### Table of maximum atomic spin moment and substitution energy for point defects in crystals that contain calcium

This data set lists the maximum atomic spin moment and substitution energy of 8 point defects in crystals that contain calcium. All values were calculated with r2SCAN+D3(BJ)-ATM in the unnamed plane-wave code.

```
crystal   crystal structure                      defect  max. spin moment of an atom (μB)  substitution energy (eV)
CaMoO4               I4_1/a   V-doped, cell of 48 atoms                               0.2                     1.379
CaGa2O4              spinel  Na-doped, cell of 28 atoms                               0.2                     4.849
CaClF              P6_3/mmc  La-doped, cell of 24 atoms                               0.3                     1.653
Ca2SnO4                Pbam  Au-doped, cell of 28 atoms                               0.3                     5.983
Ca2Ta2O7              Fd-3m   P-doped, cell of 44 atoms                               0.5                     8.458
CaAl2O4              P2_1/m  Sc-doped, cell of 28 atoms                               0.6                     1.683
CaO               rock salt  Si-doped, cell of 32 atoms                               0.9                    11.304
CaF2               fluorite   W-doped, cell of 24 atoms                               2.3                    11.017
```

As a rule, though not without exception, a larger maximum atomic spin moment is accompanied by a higher substitution energy in this set. One counter-example is La-doped CaClF, whose maximum atomic spin moment of 0.3 μB is larger than the 0.2 μB of Na-doped CaGa2O4. Even so, its substitution energy is lower, at 1.653 eV compared with 4.849 eV. The defects are treated as neutral. Atoms added or removed are taken from or returned to the pure elements.